## Crystals of space group Cm that contain arsenic: minimum direct gaps

The rows hold 13 crystals of space group Cm that contain arsenic. Their minimum direct gaps are calculated values, obtained with HSE06 in VASP 6.6.1. Before these calculations, each structure was relaxed with r2SCAN. The mean atomic mass was not computed. It is read off the chemical formula.

```json
[
  {"crystal": "CaVAsO6", "minimum direct gap (eV)": 3.92, "mean atomic mass (u)": 29.10},
  {"crystal": "Al8AsP7", "minimum direct gap (eV)": 2.25, "mean atomic mass (u)": 31.72},
  {"crystal": "B2AsP", "minimum direct gap (eV)": 2.11, "mean atomic mass (u)": 31.88},
  {"crystal": "Al6SbAs2P3", "minimum direct gap (eV)": 1.56, "mean atomic mass (u)": 43.87},
  {"crystal": "Al4SbAs3", "minimum direct gap (eV)": 1.83, "mean atomic mass (u)": 56.81},
  {"crystal": "Al4Sb2AsP", "minimum direct gap (eV)": 1.15, "mean atomic mass (u)": 57.17},
  {"crystal": "Ga6SbAs2P3", "minimum direct gap (eV)": 1.28, "mean atomic mass (u)": 65.24},
  {"crystal": "Ga3In2As5", "minimum direct gap (eV)": 0.81, "mean atomic mass (u)": 81.34},
  {"crystal": "Ga3InSbAs3", "minimum direct gap (eV)": 0.74, "mean atomic mass (u)": 83.81},
  {"crystal": "In2AsP", "minimum direct gap (eV)": 0.85, "mean atomic mass (u)": 83.88},
  {"crystal": "AlGa5Sb4As2", "minimum direct gap (eV)": 0.79, "mean atomic mass (u)": 84.37},
  {"crystal": "In5SbAs3P", "minimum direct gap (eV)": 0.38, "mean atomic mass (u)": 95.16},
  {"crystal": "GaIn4Sb4As", "minimum direct gap (eV)": 0.25, "mean atomic mass (u)": 109.10}
]
```

Where the mean atomic mass is higher, the minimum direct gap is mostly smaller. Al4SbAs3 and Al6SbAs2P3 go against this. Al4SbAs3 has the higher mean atomic mass (56.81 u against 43.87 u) but the larger minimum direct gap (1.83 eV against 1.56 eV). CaVAsO6 has the largest minimum direct gap in the table, 3.92 eV. GaIn4Sb4As has the smallest minimum direct gap, 0.25 eV.